The table lists the minimum direct gap, electron affinity and ionisation energy of 17 films that contain caesium, calculated with HSE06@PBE in GPAW 26.7.0. The crystal structures were relaxed beforehand with PBEsol.

| crystal | crystal structure | film | minimum direct gap (eV) | electron affinity (eV) | ionisation energy (eV) |
|---|---|---|---|---|---|
| CsBrF6(11-20) | R-3 | 8.0 Å | 5.26 | 4.0 | 9.23 |
| Cs2HfCl6(111) | Fm-3m | 5.9 Å | 5.93 | 1.9 | 7.83 |
| Cs2InAgF6(110) | Fm-3m | 6.4 Å | 4.47 | 3.3 | 7.76 |
| Cs2BrClO6(010) | Cm | 9.6 Å | 5.79 | 1.7 | 7.54 |
| CsF(110) | rock salt | 12.6 Å | 6.20 | 0.6 | 6.85 |
| CsCNO(100) | Pnma | 11.7 Å | 5.66 | 1.1 | 6.79 |
| CsCl(110) | CsCl type | 17.2 Å | 5.69 | 0.7 | 6.44 |
| Cs5RbCl6(10-10) | P-3m1 | 12.6 Å | 4.54 | 1.9 | 6.38 |
| CsI(001) | rock salt | 7.6 Å | 4.88 | 1.2 | 6.12 |
| Cs2ZrI6(111) | Fm-3m | 20.0 Å | 3.03 | 3.1 | 6.11 |
| Cs2TeI6(111) | Fm-3m | 13.4 Å | 2.07 | 4.1 | 6.06 |
| CsBr(110) | CsCl type | 12.0 Å | 5.05 | 1.0 | 6.05 |
| CsLuS2(11-20) | P6_3/mmc | 3.9 Å | 4.03 | 1.7 | 5.77 |
| Cs3I2Br(110) | P4/mmm | 9.4 Å | 4.49 | 1.2 | 5.69 |
| CsSbO2(001) | C2/c | 9.4 Å | 3.49 | 1.6 | 5.13 |
| CsInTe3(010) | P2_1/c | 13.3 Å | 1.85 | 2.8 | 4.63 |
| CsRbSe(100) | P4/nmm | 8.6 Å | 2.34 | 1.6 | 3.85 |

- Of the crystals listed, CsBrF6(11-20) has the highest ionisation energy (9.23 eV) and CsRbSe(100) the lowest (3.85 eV).
- Crystals with a larger minimum direct gap generally have a higher ionisation energy as well, though not without exception.
- CsF(110) and CsBrF6(11-20) run against this trend. The minimum direct gap of CsF(110) is larger (6.20 eV versus 5.26 eV), while its ionisation energy is lower (6.85 eV versus 9.23 eV).
- Crystals that contain fluorine, of which there are 3, have a mean ionisation energy of 7.95 eV. The rest average 6.03 eV.